### Computed values for point defects in crystals that contain molybdenum: maximum shift of a host atom and density of states near the Fermi level

The table covers 11 point defects in crystals that contain molybdenum. Its columns give the maximum shift of a host atom and density of states near the Fermi level, as calculated with PBE+D3(BJ) in VASP.

| crystal | crystal structure | defect | max. shift of a host atom (Å) | DOS within 0.4 eV of the Fermi level (states/eV per atom) |
|---|---|---|---|---|
| NbMo3S8 | P-6m2 | S vacancy (site 4 of 4), cell of 35 atoms | 0.060 | 0.2 |
| NbMo3SeS7 | P3m1 | S vacancy (site 3 of 7), cell of 35 atoms | 0.083 | 0.2 |
| ReMoTeS3 | P3m1 | Re interstitial, cell of 25 atoms | 1.646 | 0.3 |
| NbMoS4 | P-6m2 | S vacancy (next to 3 Nb), cell of 23 atoms | 0.266 | 0.3 |
| TiWMo2Se8 | P-6m2 | Ti-on-Mo antisite, cell of 36 atoms | 0.023 | 0.3 |
| TaMoSe3S | P3m1 | Se-on-S antisite, cell of 24 atoms | 0.068 | 0.4 |
| TaMoSe2S2 | P-6m2 | Se vacancy, cell of 23 atoms | 0.132 | 0.4 |
| TaMoS4 | P-6m2 | Ta-on-Mo antisite, cell of 24 atoms | 0.029 | 0.4 |
| ZrMoS4 | Pmma | S-on-Mo antisite, cell of 24 atoms | 0.304 | 0.5 |
| TiMoSe2S2 | P-6m2 | S-on-Mo antisite, cell of 24 atoms | 0.112 | 0.5 |
| TaMoTeS3 | P3m1 | Mo vacancy, cell of 23 atoms | 0.088 | 0.8 |

The maximum shift of a host atom of the Re interstitial in ReMoTeS3 is 1.646 Å. This is the largest value in the table. The maximum shift of a host atom of the Ti-on-Mo antisite in TiWMo2Se8 is the smallest, at 0.023 Å. In this table, the maximum shift of a host atom and the density of states near the Fermi level show no clear relation.